Using VASP with PBEsol, I obtained density of states near the Fermi level, maximum shift of a host atom and defect formation energy for 9 point defects in crystals that contain niobium. These are listed in the table.

```
crystal     crystal structure                                                           defect  DOS within 0.4 eV of the Fermi level (states/eV per atom)  max. shift of a host atom (Å)  defect formation energy (eV)
TaNb3N4                    Cm                       Nb vacancy (site 2 of 3), cell of 23 atoms                                                       0.23                          0.154                           3.6
Ta3Nb2CN4                P3m1                        N vacancy (site 4 of 4), cell of 39 atoms                                                       0.27                          0.021                           4.3
TaNb3O8                  Cmmm                        O vacancy (site 2 of 3), cell of 23 atoms                                                       0.29                          0.291                           5.7
NbSi2                  P6_222                              Si-on-Nb antisite, cell of 27 atoms                                                       0.33                          0.288                           5.2
ZrNbCN                 P4/mmm                                      N vacancy, cell of 31 atoms                                                       0.37                          0.088                           3.1
NbWMoSi6                 Fmm2  Si vacancy (next to 1 Mo, 1 Nb, 5 Si and 3 W), cell of 26 atoms                                                       0.39                          0.128                           3.3
Hf2Nb2PC2N             I4/mmm                                N-on-P antisite, cell of 32 atoms                                                       0.40                          0.166                          −2.5
NbMoN2                  P-6m2                                     Nb vacancy, cell of 35 atoms                                                       0.43                          0.100                           0.7
Nb2N                    P-31m                                 O interstitial, cell of 28 atoms                                                       0.46                          0.062                          −1.6
```

The highest defect formation energy in the table belongs to the O vacancy in TaNb3O8 (5.7 eV), the lowest to the N-on-P antisite in Hf2Nb2PC2N (−2.5 eV). The defect formation energy and the density of states near the Fermi level tend to move in opposite directions: a higher defect formation energy usually comes with a lower density of states near the Fermi level. The O vacancy in TaNb3O8 and the Nb vacancy in TaNb3N4 are an exception. The O vacancy in TaNb3O8 has the higher defect formation energy (5.7 eV against 3.6 eV). Yet its density of states near the Fermi level is higher, at 0.29 states/eV per atom against 0.23 states/eV per atom. For the 6 crystals that contain nitrogen, the defect formation energy averages 1.3 eV. For all other crystals in the table it averages 4.7 eV.